### Computed formation energy, band gap on the k-point mesh and volume per atom for crystals that contain chlorine

This report covers 15 crystals that contain chlorine. Their formation energy, band gap on the k-point mesh and volume per atom were obtained from PBE+U calculations carried out in VASP 6.6.1 and are given in the following table. Gaps under 0.1 eV are given as zero. The mean atomic mass is given by the composition and is therefore independent of the calculations reported here.

```
crystal     structure  formation energy (eV/atom)  gap on the k-point mesh (eV)  volume per atom (Å³)  mean atomic mass (u)
EuBClF4        Pmn2_1                       -3.38                           4.0                 15.31                  39.2
GdSClO4        P2_1/c                       -2.63                           4.5                 15.19                  41.3
Gd3Si2ClO8       C2/c                       -3.57                           5.2                 13.65                  49.4
GdMoClO4         C2/m                       -2.73                           3.0                 18.27                  50.4
GdReClO4          P-1                       -2.61                           0.2                 18.37                  63.3
Gd3WCl3O6      P6_3/m                       -3.09                           3.4                 15.20                  66.0
Eu7BrClF12        P-6                       -3.92                           2.4                 17.13                  67.0
BaGdCl5          C2/c                       -2.85                           3.9                 26.75                  67.4
Gd3NCl6           P-1                       -2.58                           3.8                 25.22                  69.8
BaEu4Cl10      I4/mmm                       -2.90                           3.2                 29.81                  73.3
Gd2SeCl4         C2/c                       -2.58                           2.9                 25.66                  76.5
EuPtCl4          Pbcn                       -1.81                           1.4                 25.89                  81.5
Eu6BrCl3O4     Pmn2_1                       -2.86                           0.3                 26.16                  83.0
EuBrCl           Pnma                       -2.66                           3.1                 27.92                  89.1
EuICl            Pnma                       -2.39                           2.9                 31.47                 104.8
```

Of the crystals in the table, EuICl has the largest volume per atom, at 31.47 Å³, and Gd3Si2ClO8 the smallest, at 13.65 Å³. The table shows a tendency for volume per atom and mean atomic mass to increase together, though not without exceptions. One departure from the trend concerns BaGdCl5 and Gd2SeCl4. With a volume per atom of 26.75 Å³, BaGdCl5 lies above Gd2SeCl4 at 25.66 Å³, but its mean atomic mass, 67.4 u, is lower than that of Gd2SeCl4, 76.5 u.